# Calculated maximum atomic spin moment and maximum gap near the Fermi level of tungsten-doped crystals

This entry gives the calculated maximum atomic spin moment and maximum gap near the Fermi level for 8 tungsten-doped crystals, obtained with PBEsol in Quantum ESPRESSO 7.5.

| crystal | crystal structure | defect | max. spin moment of an atom (μB) | max. gap near the Fermi level (eV) |
|---|---|---|---|---|
| MnMoO4 | P2/c | W-doped, cell of 24 atoms | 3.7 | 0.498 |
| RbVF3 | cubic perovskite | W-doped, cell of 40 atoms | 2.2 | 1.233 |
| Ba3Mn2O8 | R-3m | W-doped, cell of 26 atoms | 1.7 | 1.403 |
| MoF3 | R-3c | W-doped, cell of 32 atoms | 1.5 | 0.840 |
| LiV2O5 | Pnma | W-doped, cell of 32 atoms | 0.9 | 1.881 |
| V2AlAuO7 | C2 | W-doped, cell of 33 atoms | 0.3 | 1.518 |
| NbInO4 | P2/c | W-doped, cell of 24 atoms | 0.2 | 3.057 |
| LiIO3 | P6_3 | W-doped, cell of 30 atoms | 0.1 | 2.964 |

As a rule, the maximum gap near the Fermi level is smaller where the maximum atomic spin moment is larger, with some exceptions. One exception involves W-doped RbVF3 and W-doped MoF3. The maximum atomic spin moment of W-doped RbVF3 (2.2 μB) exceeds that of W-doped MoF3 (1.5 μB), while its maximum gap near the Fermi level (1.233 eV) is larger than that of W-doped MoF3 (0.840 eV). Of all entries, W-doped MnMoO4 has the largest maximum atomic spin moment (3.7 μB) and W-doped LiIO3 the smallest maximum atomic spin moment (0.1 μB).